Data: transverse speed of sound and minimum optical phonon frequency of crystals of three elements

The table lists transverse speed of sound and minimum optical phonon frequency for 16 crystals of three elements, calculated with r2SCAN in the unnamed code.

```
crystal,transverse speed of sound (km/s),min. optical phonon at Γ (cm⁻¹)
TiNiSi (half-Heusler),4.5,302
Al5GaN6 (P31m),5.9,213
Ti2AsC (R-3m),3.9,195
NbWMo2 (P2/m),3.1,160
Al2RhRu (P4/mmm),3.9,159
MgSnN2 (P3m1),3.5,135
KZnF3 (cubic perovskite),3.1,132
Zr3HfN4 (I4/mmm),4.3,123
VSiC2 (P3m1),5.2,115
LaClO (P4/nmm),2.6,115
LaGa3Rh (I4mm),2.1,70
Mg7ZnSe8 (Cmmm),3.2,62
LiAgCl2 (Pmn2_1),1.2,19
ZnCdO2 (P4/mmm),2.8,-101
YScN2 (P4/mmm),5.3,-136
WMoO6 (P4/mmm),4.8,-426
```

The highest minimum optical phonon frequency belongs to TiNiSi, at 302 cm⁻¹. The lowest belongs to WMoO6, at -426 cm⁻¹. In this table, minimum optical phonon frequency does not follow transverse speed of sound in any clear way. The 3 crystals that contain oxygen have a mean minimum optical phonon frequency of -137 cm⁻¹, the others one of 119 cm⁻¹.

Where the table gives a negative phonon frequency, that frequency is imaginary, and the structure is not stable in this configuration.